The table lists 14 crystals of two elements with their volume per atom and density of states near the Fermi level, calculated with PBE+D3(BJ) in CP2K 2026.2. The mean atomic mass was obtained from the chemical formula rather than from the calculations.

| crystal | structure | volume per atom (Å³) | DOS within 0.2 eV of the Fermi level (states/eV per atom) | mean atomic mass (u) |
|---|---|---|---|---|
| LiZn | Fd-3m | 13.5 | 0.297 | 36.2 |
| Al2Cu | Immm | 14.1 | 0.348 | 39.2 |
| AgF2 | P2_1/c | 15.3 | 0.505 | 48.6 |
| AgF2 | rutile | 15.0 | 0.576 | 48.6 |
| AgF2 | fluorite | 13.3 | 2.073 | 48.6 |
| BaAl4 | I4/mmm | 22.9 | 0.254 | 49.1 |
| GaP | NiAs type | 16.8 | 0.362 | 50.3 |
| LiCd | Fd-3m | 17.8 | 0.320 | 59.7 |
| Ge3Sn | R3m | 26.3 | 0.067 | 84.1 |
| In2Cu | CdI2 type | 20.5 | 0.334 | 97.7 |
| LaBr2 | P6_3/mmc | 32.8 | 1.326 | 99.6 |
| CaTl | CsCl type | 28.2 | 0.483 | 122.2 |
| LaTe | rock salt | 33.1 | 0.581 | 133.3 |
| InAu | CsCl type | 20.4 | 0.448 | 155.9 |

No clear link between density of states near the Fermi level and mean atomic mass can be seen in these values.